For this table we calculated the minimum direct gaps of 6 crystals of two elements, using LDA as implemented in GPAW. We started from structures that had been relaxed with PBE. Mean atomic masses are taken from the formulas and are not part of the calculated output.

| crystal | mean atomic mass (u) | minimum direct gap (eV) |
|---|---|---|
| Cs2O (R-3m) | 93.94 | 0.89 |
| WO3 (P4/nmm) | 57.96 | 0.47 |
| Zn3P2 (P4_2/nmc) | 51.62 | 0.18 |
| SnO2 (rutile) | 50.24 | 0.28 |
| BaH2 (P-62m) | 46.45 | 3.07 |
| Si3Ge (Pmma) | 39.22 | 0.49 |

At the upper end of the minimum direct gap range is BaH2, with 3.07 eV. At the lower end is Zn3P2, with 0.18 eV. Knowing the mean atomic mass of a crystal here tells you little about its minimum direct gap.